### The density and volume per atom of crystals of two elements from calculation

For 14 crystals of two elements, the density and volume per atom listed in the table are results of calculations carried out with VASP 6.6.1 at the PBE level.

| crystal | structure | density (g/cm³) | volume per atom (Å³) |
|---|---|---|---|
| TiPt5 | P4/mmm | 17.2 | 16.44 |
| Ta4In3 | P6/mmm | 13.0 | 19.52 |
| ZrH | R-3m | 6.3 | 12.10 |
| Ga2H | rutile | 5.0 | 15.42 |
| Cu2Mo | F-43m | 8.3 | 14.91 |
| Ga3S2 | R-3m | 4.6 | 19.70 |
| TiSe3 | ReO3 type | 3.9 | 30.33 |
| ZrF | rock salt | 6.2 | 14.87 |
| AsTe2 | P4/nmm | 6.2 | 29.37 |
| PtIr3 | Fm-3m | 21.0 | 15.25 |
| ZrH5 | P6/mmm | 4.6 | 5.78 |
| CuH3 | ReO3 type | 3.3 | 8.40 |
| Ni2Si | P6/mmm | 7.1 | 11.27 |
| PdSb3 | Fm-3m | 8.2 | 23.87 |

The densities do not follow the volumes per atom in any recognisable way across these crystals. Throughout, density is obtained as the mean atomic mass over the volume per atom, where a mass in u divided by a volume in Å³ is converted to g/cm³ by the factor 1.6605.